## Effective hole mass, lattice parameter a and effective electron mass of crystals of space group P3m1

Using CP2K 2026.2 with PBE+D4, we obtained the effective hole mass, lattice parameter a and effective electron mass of 8 crystals of space group P3m1, listed in the table below.

```
crystal,hole mass (mₑ),a (Å),electron mass (mₑ)
Al2InSb2As,0.1,4.3490,0.04
Cd2SeS,0.3,4.2373,0.08
Zn3HgSe2S2,0.2,3.9968,0.09
ZnCd5Se3S3,0.3,4.1840,0.09
Cu2AuI3,0.3,4.2962,0.10
Al2SbAs,0.2,4.1716,0.11
AlGaTeSe,0.2,3.9219,0.11
Al4TeSe2S,0.3,3.7776,0.45
```

Of all entries, Al2InSb2As has the largest lattice parameter a, 4.3490 Å, and Al4TeSe2S the smallest, 3.7776 Å. The table shows a tendency for the effective electron mass to drop as the lattice parameter a rises. An exception appears between Cu2AuI3 (lattice parameter a 4.2962 Å, effective electron mass 0.10 mₑ) and Zn3HgSe2S2 (lattice parameter a 3.9968 Å, effective electron mass 0.09 mₑ). The lattice parameter a is larger for Cu2AuI3, but its effective electron mass is larger. Averaged over the 5 crystals that contain selenium, the lattice parameter a is 4.0235 Å. The remaining crystals average 4.2723 Å.